### Point defects in crystals that contain selenium: density of states near the Fermi level, change in volume per atom, distance to the site's neighbours and substitution energy

The table lists 12 point defects in crystals that contain selenium with their density of states near the Fermi level, change in volume per atom, distance to the site's neighbours and substitution energy. All values come from HSE06 calculations run in the unnamed code.

| crystal | crystal structure | defect | DOS within 0.4 eV of the Fermi level (states/eV per atom) | change in volume (%) | mean distance to neighbours (Å) | substitution energy (eV) |
|---|---|---|---|---|---|---|
| CdSe | rock salt | Zn-doped, cell of 32 atoms | 0.09 | 0.1 | 2.8199 | 0.1 |
| CuPSe | Pnma | Ni-doped, cell of 24 atoms | 0.13 | -1.8 | 2.2682 | 0.4 |
| Cu3AsSe4 | I-42m | Sb-doped, cell of 32 atoms | 0.13 | 1.0 | 2.5655 | 1.3 |
| Cu2GeSe3 | Imm2 | Bi-doped, cell of 30 atoms | 0.14 | 2.1 | 2.6282 | 2.1 |
| Cu2GeSe2S | Imm2 | Sb-doped, cell of 30 atoms | 0.23 | 2.0 | 2.6410 | 0.5 |
| Cu3BiSe4 | I-42m | Sn-doped, cell of 32 atoms | 0.28 | -1.0 | 2.5639 | -1.0 |
| Nb3Se4 | P6_3/m | Te-doped, cell of 42 atoms | 0.29 | 1.4 | 2.8238 | 1.1 |
| In2Ni3Se2 | R-3m | S-doped, cell of 28 atoms | 0.30 | -0.8 | 2.1330 | -0.4 |
| Pd3Se4 | I4_1/amd | Te-doped, cell of 28 atoms | 0.34 | 1.3 | 2.6106 | -0.1 |
| TiSe | NiAs type | Te-doped, cell of 36 atoms | 0.41 | 1.5 | 2.7211 | 1.3 |
| PdSe2 | Pa-3 | Ni-doped, cell of 24 atoms | 0.45 | -1.9 | 2.4740 | 0.3 |
| Ti5Se4 | I4/m | Te-doped, cell of 27 atoms | 0.54 | 1.5 | 2.7468 | 1.0 |

- In the table, Bi-doped Cu2GeSe3 has the highest substitution energy. That value is 2.1 eV. At the other end sits Sn-doped Cu3BiSe4, with -1.0 eV.
- Now compare the substitution energy with the change in volume per atom. Crystals whose substitution energy is higher mostly have a larger change in volume per atom too. This is a tendency, not a strict rule.
- Compare Sb-doped Cu3AsSe4 with Sb-doped Cu2GeSe2S. The substitution energy is 1.3 eV for Sb-doped Cu3AsSe4 and 0.5 eV for Sb-doped Cu2GeSe2S. The change in volume per atom is 1.0 % for Sb-doped Cu3AsSe4 and 2.0 % for Sb-doped Cu2GeSe2S. So here the trend breaks, since the change in volume per atom of Sb-doped Cu3AsSe4 is smaller.
- Ni-doped CuPSe and Te-doped Pd3Se4 are another case. Compare the substitution energy first: 0.4 eV for Ni-doped CuPSe and -0.1 eV for Te-doped Pd3Se4. So Ni-doped CuPSe has the higher substitution energy. Now the change in volume per atom: -1.8 % for Ni-doped CuPSe and 1.3 % for Te-doped Pd3Se4. So the change in volume per atom of Ni-doped CuPSe is smaller, which goes against the tendency.

The defects here are neutral. Their energies are for atoms exchanged with the pure elements.